Minimum direct gaps in crystals of space group P3m1 from calculations

This table lists the minimum direct gaps of 8 crystals of space group P3m1. The values were calculated with HSE06+D3(BJ) in VASP. The structures used here come from an earlier relaxation with PBE. The calculations did not produce the mean atomic mass. It was worked out from the formula.

| crystal | minimum direct gap (eV) | mean atomic mass (u) |
|---|---|---|
| GaInAs2 | 0.161 | 83.60 |
| Hg5PbSe6 | 0.436 | 140.33 |
| BaGaGeH | 0.718 | 70.17 |
| ZnCdHgTe3 | 0.728 | 126.86 |
| AlIn5N6 | 0.771 | 57.09 |
| ZnCdHgSe3 | 0.780 | 102.55 |
| Al2GaAsP2 | 2.420 | 43.43 |
| LiAgF2 | 3.633 | 38.20 |

Among these crystals, the minimum direct gap is largest for LiAgF2, with 3.633 eV. It is smallest for GaInAs2, with 0.161 eV. The mean atomic mass and the minimum direct gap seem to move in opposite directions. There may be exceptions to this. One exception can be seen when ZnCdHgTe3 is compared with GaInAs2. ZnCdHgTe3 has the higher mean atomic mass, 126.86 u against 83.60 u. But its minimum direct gap is larger, 0.728 eV against 0.161 eV.

We should keep one limit in mind. These calculations cannot tell whether each crystal can actually be made. Some are only known on paper.